**Calculated maximum zone-centre phonon frequency without LO shift and Young's modulus of crystals that contain gallium**

This table gives maximum zone-centre phonon frequency without LO shift and Young's modulus for 10 crystals that contain gallium. The values are not measured. They were calculated with CHGNet 0.3.0, using the chgnet package.

| crystal | structure | max. phonon at Γ, no LO shift (cm⁻¹) | Young's modulus (GPa) |
|---|---|---|---|
| Ga2Au | antifluorite | 98.2 | 11.2 |
| GaAs | wurtzite | 109.0 | 14.9 |
| GaNi3 | Cu3Au type | 226.2 | 97.5 |
| GaP | wurtzite | 229.3 | 45.6 |
| CsGaTc2O6 | P4/mmm | 608.1 | 170.3 |
| CsGaRu2O6 | P4/mmm | 614.8 | 157.5 |
| Ga2MoO6 | P4_2/mnm | 737.4 | 168.3 |
| GaCuW2O8 | P2 | 756.4 | 113.8 |
| Ca2VGaO6 | P2_1/c | 796.2 | 169.6 |
| Sr2VGaO6 | Fm-3m | 839.0 | 163.4 |

In general, the maximum zone-centre phonon frequency without LO shift is higher where the Young's modulus is higher, although there are exceptions. The tendency does not hold for CsGaTc2O6 and GaCuW2O8. For CsGaTc2O6, the Young's modulus is 170.3 GPa and the maximum zone-centre phonon frequency without LO shift is 608.1 cm⁻¹. For GaCuW2O8, they are 113.8 GPa and 756.4 cm⁻¹. So CsGaTc2O6 has the higher Young's modulus but the lower maximum zone-centre phonon frequency without LO shift. For the 6 crystals that contain oxygen, the mean Young's modulus is 157.2 GPa, compared with 42.3 GPa for the others. Among these crystals, the Young's modulus ranges from 11.2 GPa for Ga2Au to 170.3 GPa for CsGaTc2O6.